### Calculated mean nearest-neighbour distance, density and band gap for crystals of space group Fd-3m

Below you'll find mean nearest-neighbour distance, density and band gap for 11 crystals of space group Fd-3m. These are calculated values (WC, run in Quantum ESPRESSO). The values for mean atomic mass follow from the formula alone and weren't calculated.

```
crystal  mean atomic mass (u)  mean nearest-neighbour distance (Å)  density (g/cm³)  band gap (eV)
Cu                      63.55                               2.4706            8.777            0.0
Ge3N4                   39.13                               1.9288            6.487            2.1
Si3N4                   20.04                               1.8102            3.986            3.3
Sn3N4                   58.88                               2.1319            7.311            0.3
Ir                     192.22                               2.6753           20.911            0.0
Co                      58.93                               2.3983            8.899            0.0
TiO2                    26.62                               1.8047            1.832            3.4
CO2                     14.67                               1.3668            2.324            4.0
KAlO2                   24.52                               2.1345            2.522            2.9
ZnAl                    46.18                               2.7416            4.834            0.0
GeO2                    34.88                               1.7211            2.767            2.7
```

- Crystals with a larger band gap mostly have a smaller mean nearest-neighbour distance, though not in every case.
- Si3N4 doesn't fit that tendency. Its band gap is larger than that of GeO2 (3.3 eV against 2.7 eV), yet its mean nearest-neighbour distance is larger (1.8102 Å against 1.7211 Å).
- Of all the crystals listed, ZnAl has the largest mean nearest-neighbour distance and CO2 the smallest mean nearest-neighbour distance: 2.7416 Å and 1.3668 Å, respectively.
- Look at Si3N4 1.8102 Å, Ge3N4 1.9288 Å, Sn3N4 2.1319 Å: one element changes down a group, and the mean nearest-neighbour distance increases every time.